This table brings together 14 crystals that contain iridium and their mean nearest-neighbour distance and formation energy. The numbers come from PBE calculations run in VASP. The mean atomic mass is included for reference and follows from the formula alone. A calculation of this kind cannot tell us whether a crystal can be made, and some of the crystals listed here exist only on paper.

```
crystal      structure  mean nearest-neighbour distance (Å)  mean atomic mass (u)  formation energy (eV/atom)
IrRu3O8           P2/m                               1.9574                 51.95                     -1.0005
TiNbIr2O8         Cmmm                               2.0036                 54.43                     -1.8085
NiIr2RuSi8        P2/m                               2.3993                 64.07                     -0.4118
Ni2PdIrSi4          Pm                               2.3616                 66.05                     -0.5497
Ni3IrSi2Ge2         Pm                               2.3446                 71.22                     -0.4371
IrRuSi2         P4/mmm                               2.5675                 87.36                     -0.4415
Al3NiPtIr         P4mm                               2.5734                 87.82                     -0.8410
Co3Ir             Pmm2                               2.5244                 92.25                      0.0138
TiPt2IrSi4          Pm                               2.4536                 92.82                     -0.6270
PdIrSiGe        Pmn2_1                               2.4421                 99.84                     -0.5237
PdPt2IrSi4          Pm                               2.4263                100.14                     -0.6749
IrRu4            P-3m1                               2.6580                119.30                     -0.0112
Ir4SiGe3          I4mm                               2.5164                126.86                     -0.1393
CuIr              R-3m                               2.6525                127.88                      0.0973
```

The mean nearest-neighbour distance ranges from 1.9574 Å for IrRu3O8 up to 2.6580 Å for IrRu4. If you sort the crystals by mean atomic mass, the mean nearest-neighbour distance generally climbs along with it, if not at every single step.

Not all crystals follow this pattern. The mean atomic mass is higher for PdPt2IrSi4 (100.14 u) than for IrRuSi2 (87.36 u), whereas the mean nearest-neighbour distance of PdPt2IrSi4 (2.4263 Å) is smaller than that of IrRuSi2 (2.5675 Å). Comparing PdIrSiGe with Al3NiPtIr gives a further exception. Although PdIrSiGe has the higher mean atomic mass of the two (99.84 u versus 87.82 u), its mean nearest-neighbour distance is smaller: 2.4421 Å for PdIrSiGe and 2.5734 Å for Al3NiPtIr.